# Distance to the site's neighbours and change in volume per atom across germanium-doped crystals

Each row is one of 9 germanium-doped crystals. The columns give distance to the site's neighbours and change in volume per atom. Every value was calculated with PBEsol, using the unnamed plane-wave code.

```json
[
  {"crystal": "SiO2", "crystal structure": "C2/c", "defect": "Ge-doped, cell of 24 atoms", "mean distance to neighbours (Å)": 1.7356, "change in volume (%)": 2.0},
  {"crystal": "Cu", "crystal structure": "fcc", "defect": "Ge-doped, cell of 27 atoms", "mean distance to neighbours (Å)": 2.5478, "change in volume (%)": 1.1},
  {"crystal": "Fe", "crystal structure": "bcc", "defect": "Ge-doped, cell of 32 atoms", "mean distance to neighbours (Å)": 2.4564, "change in volume (%)": 0.8},
  {"crystal": "Au", "crystal structure": "fcc", "defect": "Ge-doped, cell of 27 atoms", "mean distance to neighbours (Å)": 2.8788, "change in volume (%)": 0.3},
  {"crystal": "Al2Ru", "crystal structure": "I4/mmm", "defect": "Ge-doped, cell of 48 atoms", "mean distance to neighbours (Å)": 2.8004, "change in volume (%)": 0.1},
  {"crystal": "Ir", "crystal structure": "fcc", "defect": "Ge-doped, cell of 27 atoms", "mean distance to neighbours (Å)": 2.7043, "change in volume (%)": 0.1},
  {"crystal": "Ta2GaC", "crystal structure": "P6_3/mmc", "defect": "Ge-doped, cell of 32 atoms", "mean distance to neighbours (Å)": 2.9382, "change in volume (%)": 0.0},
  {"crystal": "Pd", "crystal structure": "fcc", "defect": "Ge-doped, cell of 27 atoms", "mean distance to neighbours (Å)": 2.7162, "change in volume (%)": -0.2},
  {"crystal": "ThBi", "crystal structure": "Imma", "defect": "Ge-doped, cell of 32 atoms", "mean distance to neighbours (Å)": 3.3837, "change in volume (%)": -1.1}
]
```

Ge-doped ThBi has the largest distance to the site's neighbours in the table: 3.3837 Å. Ge-doped SiO2 has the smallest: 1.7356 Å. Sorting by change in volume per atom roughly reverses the order by distance to the site's neighbours. The crystals with a larger change in volume per atom mostly show a smaller distance to the site's neighbours. The trend fails for Ge-doped Au and Ge-doped Pd. By change in volume per atom, Ge-doped Au is ahead: 0.3 % against -0.2 %. By distance to the site's neighbours, the result is larger for Ge-doped Au: 2.8788 Å against 2.7162 Å.